## Mean nearest-neighbour distance and formation energy for crystals of space group P-6 that contain phosphorus

VASP was used with PBE to calculate the mean nearest-neighbour distance and formation energy of the 12 crystals of space group P-6 that contain phosphorus tabulated below. The column giving mean atomic mass is obtained from each formula and is not an outcome of the calculations.

```
crystal,mean nearest-neighbour distance (Å),formation energy (eV/atom),mean atomic mass (u)
Ca3Hg3As2P,2.974,-0.59,100
Ge3Sn3P2N6,1.992,0.29,51
Ge3Sn3P8,2.395,0.11,59
Ge3Sn3P5N3,2.167,0.40,55
Ca3Ag3BiP2,2.838,-0.66,79
Fe6AsP2,2.296,-0.35,52
TaNbP2,2.447,-0.44,84
Ba3Hg3As2P,3.181,-0.65,133
Sr3Hg3As2P,3.079,-0.64,116
Ca3Ag3SbP2,2.822,-0.72,70
Mg3Hg3As2P,2.800,-0.15,95
ScRh6AsP3,2.348,-0.81,75
```

Of the crystals listed, Ge3Sn3P2N6 has the smallest mean nearest-neighbour distance (1.992 Å) and Ba3Hg3As2P the largest (3.181 Å). As a rule, though not without exception, a larger mean nearest-neighbour distance is accompanied by a higher mean atomic mass in this set. One counter-example is Ca3Ag3BiP2, whose mean nearest-neighbour distance of 2.838 Å is larger than the 2.800 Å of Mg3Hg3As2P. Even so, its mean atomic mass is lower, at 79 u compared with 95 u. For Mg3Hg3As2P 2.800 Å, Ca3Hg3As2P 2.974 Å, Sr3Hg3As2P 3.079 Å, Ba3Hg3As2P 3.181 Å, the mean nearest-neighbour distance increases without interruption as the changing element moves down its group.